Below are calculated values of effective hole mass and minimum direct gap for 6 sheets that contain selenium. All calculations used LDA in VASP. Before these calculations, all structures had been relaxed with r2SCAN+D3(BJ).

```
crystal            form  hole mass (mₑ)  minimum direct gap (eV)
WSeS       single layer             0.5                     1.70
AgBiP2Se6      2 layers             1.0                     1.40
WMoSeS3        2 layers             1.2                     1.31
Sn2SeS3    single layer             0.4                     0.94
Ga2TeSe        2 layers             0.2                     0.82
Sn3Se5S        4 layers             0.4                     0.61
```

Sorting by minimum direct gap shows a tendency: a larger minimum direct gap is usually paired with a larger effective hole mass. The tendency does not hold for WSeS and WMoSeS3. Although WSeS has the larger minimum direct gap, 1.70 eV against 1.31 eV, its effective hole mass of 0.5 mₑ is smaller than the 1.2 mₑ of WMoSeS3. WSeS has the largest minimum direct gap in the table, 1.70 eV, and Sn3Se5S the smallest, 0.61 eV.